Below are 8 zinc-doped crystals with their change in volume per atom, maximum gap near the Fermi level and substitution energy. Each value was calculated in Quantum ESPRESSO with PBEsol.

| crystal | crystal structure | defect | change in volume (%) | max. gap near the Fermi level (eV) | substitution energy (eV) |
|---|---|---|---|---|---|
| AlBP2 | P-4m2 | Zn-doped, cell of 32 atoms | -0.9 | 0.35 | 0.733 |
| Sc3InN4 | R-3m | Zn-doped, cell of 32 atoms | -1.2 | 0.67 | 0.910 |
| BaLiF3 | cubic perovskite | Zn-doped, cell of 40 atoms | 2.6 | 6.37 | 5.863 |
| Na3Sb | P6_3/mmc | Zn-doped, cell of 24 atoms | -0.9 | 0.28 | 1.385 |
| YGa3N4 | P-43m | Zn-doped, cell of 32 atoms | -2.8 | 1.42 | 3.355 |
| LiAlO2 | P4_12_12 | Zn-doped, cell of 32 atoms | 2.9 | 3.86 | 3.985 |
| Li2TaNbO6 | R3 | Zn-doped, cell of 40 atoms | 1.0 | 3.18 | 2.951 |
| Li2O | antifluorite | Zn-doped, cell of 24 atoms | 7.2 | 3.61 | 4.065 |

Among these crystals, the substitution energy of Zn-doped BaLiF3 is highest, at 5.863 eV. The substitution energy of Zn-doped AlBP2 is lowest, at 0.733 eV. The table shows a trend. Where the substitution energy is higher, the maximum gap near the Fermi level is mostly larger. One exception is Zn-doped Na3Sb. It has a higher substitution energy than Zn-doped AlBP2 (1.385 eV against 0.733 eV), but its maximum gap near the Fermi level is smaller (0.28 eV against 0.35 eV). 4 crystals in the table contain lithium. Their mean substitution energy is 4.216 eV, against 1.596 eV for the rest. The defects are neutral. Their energies are for atoms exchanged with the pure elements.